This table covers 15 crystals that contain calcium. Their mean nearest-neighbour distance and density come from MACE-MPA-0 calculations run in MACE. The mean atomic mass column is derived from each formula rather than computed.

```
crystal              mean nearest-neighbour distance (Å)  density (g/cm³)  mean atomic mass (u)
CaPb3 (Cu3Au type)                                  3.50            9.054                   165
CaTaFePbO6 (F-43m)                                  2.17            7.471                    58
Sr7CaHf8O24 (Pm-3m)                                 2.24            7.234                    62
CaZnCd2O4 (P-42m)                                   2.11            5.128                    49
CaAl9Pt2 (P6/mmm)                                   2.63            4.949                    56
Ca2PdO3 (Immm)                                      2.11            4.824                    39
CaNiO2 (P4/mmm)                                     2.08            4.498                    33
SrCaTi2O6 (P4/mmm)                                  2.11            4.416                    32
CaTe4S (Cmcm)                                       2.70            4.336                    97
CaMn2O4 (Fddd)                                      2.00            4.117                    31
CaCr2O4 (spinel)                                    2.07            4.036                    30
CaMg3F8 (Pm-3m)                                     2.21            3.263                    22
CaSe (zinc blende)                                  2.87            2.706                    60
CaMgO2 (Ama2)                                       2.06            2.572                    24
Ca6P2TeC (P4/mmm)                                   2.87            2.438                    44
```

In most pairs, the crystal with the larger mean nearest-neighbour distance also has the higher mean atomic mass. Compare CaMg3F8 with CaNiO2: the mean nearest-neighbour distance is 2.21 Å against 2.08 Å, while the mean atomic mass is 22 u against 33 u, so CaMg3F8 has the lower mean atomic mass despite the larger mean nearest-neighbour distance. At 3.50 Å, the mean nearest-neighbour distance of CaPb3 is the largest in the set, and at 2.00 Å, that of CaMn2O4 is the smallest. These calculations say nothing about whether each crystal can be made, and some of them exist only on paper.